Each row is one of 13 point defects in crystals that contain gallium. The columns give the outward shift of the neighbours and maximum shift of a host atom. These were calculated in MACE with MACE-MPA-0.

| crystal | crystal structure | defect | mean outward shift of neighbours (Å) | max. shift of a host atom (Å) |
|---|---|---|---|---|
| LaGaO3 | R-3c | Ga-on-La antisite, cell of 30 atoms | −0.446 | 0.575 |
| TaGa2SbO8 | Cmmm | Ga vacancy, cell of 23 atoms | 0.130 | 0.428 |
| Ga6AsP5 | P3m1 | Ga vacancy (site 6 of 6), cell of 35 atoms | −0.321 | 0.371 |
| Al3GaIn2N6 | P3m1 | In-on-Al antisite (site 2 of 3), cell of 36 atoms | 0.215 | 0.244 |
| GaIn3P4 | R3m | Ga vacancy, cell of 31 atoms | −0.095 | 0.236 |
| Al2GaIn2P5 | R3m | In-on-Al antisite (site 1 of 2), cell of 30 atoms | 0.146 | 0.169 |
| Ga6Sb3AsP2 | Pm | Ga-on-P antisite (site 1 of 2), cell of 24 atoms | 0.044 | 0.153 |
| Al3Ga2InP6 | Cm | In-on-Ga antisite (site 2 of 2), cell of 36 atoms | 0.140 | 0.146 |
| AlGa2AsP2 | P3m1 | Ga vacancy (next to 4 P), cell of 23 atoms | −0.138 | 0.142 |
| AlGaSbAs | Pmm2 | As-on-Ga antisite, cell of 32 atoms | 0.078 | 0.113 |
| GaInCu2O4 | P-6m2 | Cu-on-In antisite, cell of 48 atoms | −0.088 | 0.089 |
| Al2GaN3 | Cm | Al-on-Ga antisite (site 1 of 2), cell of 36 atoms | −0.051 | 0.064 |
| Al3Ga2BN6 | P31m | Al-on-Ga antisite, cell of 36 atoms | −0.052 | 0.059 |

The largest value of the maximum shift of a host atom is 0.575 Å, for the Ga-on-La antisite in LaGaO3. The smallest is 0.059 Å, for the Al-on-Ga antisite in Al3Ga2BN6. The outward shift of the neighbours and the maximum shift of a host atom show no clear relation in this table. The mean maximum shift of a host atom is 0.364 Å for the crystals that contain oxygen. There are 3 of them. The mean for all other crystals is 0.170 Å.